### The band gaps of crystals that contain cadmium

Calculations with LDA (VWN) in FLEUR give the band gaps of 12 crystals that contain cadmium, collected in the table. Before the calculations, each crystal structure was relaxed with r2SCAN. Unlike the other columns, the mean atomic mass comes directly from the formula, not from the calculations.

```
crystal        structure  mean atomic mass (u)  band gap (eV)
Cd2Ge       antifluorite                    99          0.000
La2CdNiO6             R3                    54          1.170
CdTiO3               R-3                    42          2.890
CdF2            fluorite                    50          2.764
MnCdTe2               Cm                   106          0.916
MgCdO2              Pmmn                    42          1.049
Zn2CdHg3O6          P3m1                    78          0.000
GaInCdSe4            I-4                    88          0.987
BeCd2Se3            P3m1                    78          0.673
Cd2TeSe             P3m1                   108          0.000
Cd2NF              P-3m1                    64          0.000
CdTe           rock salt                   120          0.000
```

A higher mean atomic mass mostly goes with a smaller band gap. MnCdTe2 departs from this trend: its mean atomic mass of 106 u exceeds the 64 u of Cd2NF, yet its band gap of 0.916 eV is larger than the 0.000 eV of Cd2NF.